**Computed defect formation energy and outward shift of the neighbours across point defects in crystals that contain cobalt**

The table lists the defect formation energy and outward shift of the neighbours of 15 point defects in crystals that contain cobalt. All values were calculated with PET-OMat-S in UPET.

```
crystal     crystal structure                                                                 defect  defect formation energy (eV)  mean outward shift of neighbours (Å)
TiCoSi                  P-62m                   Si vacancy (next to 3 Co and 6 Ti), cell of 26 atoms                          3.32                                 -0.11
TaCo3              Cu3Au type                                           Ta vacancy, cell of 31 atoms                          3.24                                 -0.09
TiNbCo4                 F-43m                                           Ti vacancy, cell of 23 atoms                          2.82                                 -0.04
LiScCoH5               P4/nmm                                    Co-on-Li antisite, cell of 32 atoms                          2.59                                 -0.10
Co3Sn2S2                 R-3m                      Co-on-Sn antisite (6-fold site), cell of 28 atoms                          2.32                                  0.04
Al4CoNiRu2               R-3m                                           Ni vacancy, cell of 31 atoms                          2.18                                 -0.04
Co2Ir                    Immm  Ir vacancy, +4.5% biaxial strain in the (010) plane, cell of 23 atoms                          2.02                                 -0.06
Fe3CoB2                  Fmm2              Fe vacancy (next to 4 B, 4 Co and 7 Fe), cell of 35 atoms                          1.91                                 -0.04
FeCoB2                 Pmn2_1                                           Fe vacancy, cell of 31 atoms                          1.60                                 -0.03
KIn9Co2                P6/mmm                             In vacancy (2-fold site), cell of 23 atoms                          1.30                                  0.05
NbAlCo2               Heusler                                    Co-on-Nb antisite, cell of 32 atoms                          1.25                                 -0.04
CoNiPd                   P3m1                                           Pd vacancy, cell of 26 atoms                          1.25                                 -0.03
Ti2NbAlCo8               Pmm2     Nb-on-Ti antisite (next to 12 Co, 2 Nb and 2 Ti), cell of 24 atoms                          0.53                                  0.01
Co2Cu2SbAs               P4mm             Cu vacancy (next to 4 As, 4 Co and 1 Sb), cell of 23 atoms                          0.03                                 -0.02
CoNiGe2                Pmn2_1                                    Ni-on-Co antisite, cell of 32 atoms                         -0.19                                  0.01
```

In most cases, where the outward shift of the neighbours is larger, the defect formation energy is lower. Not all pairs follow the trend. The Co-on-Sn antisite in Co3Sn2S2 has a larger outward shift of the neighbours than the Co-on-Nb antisite in NbAlCo2 (0.04 Å vs. -0.04 Å). Its defect formation energy is higher, though: 2.32 eV vs. 1.25 eV. One more exception concerns the In vacancy in KIn9Co2 and the Cu vacancy in Co2Cu2SbAs. The outward shift of the neighbours is 0.05 Å for the In vacancy in KIn9Co2 and -0.02 Å for the Cu vacancy in Co2Cu2SbAs, so it is larger for the In vacancy in KIn9Co2. The defect formation energy is 1.30 eV for the In vacancy in KIn9Co2 and 0.03 eV for the Cu vacancy in Co2Cu2SbAs. So the In vacancy in KIn9Co2 has the higher defect formation energy here as well. Top of the range in outward shift of the neighbours: the In vacancy in KIn9Co2, 0.05 Å. Bottom: the Si vacancy in TiCoSi, -0.11 Å. Defect energies here are for neutral defects. Atoms are exchanged with the pure elements.